**Computed formation energy and mean nearest-neighbour distance of crystals that contain iron**

The table below lists the formation energy and mean nearest-neighbour distance of 8 crystals that contain iron, calculated with AM05 in VASP.

| crystal | structure | formation energy (eV/atom) | mean nearest-neighbour distance (Å) |
|---|---|---|---|
| FeNi5PdRe | P4/mmm | 0.032 | 2.502 |
| FePt3 | P4/mmm | -0.197 | 2.713 |
| FeCoNi2 | R-3m | 0.011 | 2.453 |
| FeRuSi4 | P4/mmm | -0.393 | 2.314 |
| FeNi2Sn3 | Cmmm | -0.213 | 2.557 |
| K2FeAuH6 | P4/mmm | 0.011 | 1.901 |
| In3Fe | P4_2/mnm | 0.015 | 2.594 |
| K2LiFeH6 | P4/mmm | 0.035 | 1.910 |

At the upper end of the formation energy values is K2LiFeH6 with 0.035 eV/atom. At the lower end is FeRuSi4 with -0.393 eV/atom. The mean nearest-neighbour distance does not follow the formation energy in any recognisable pattern here.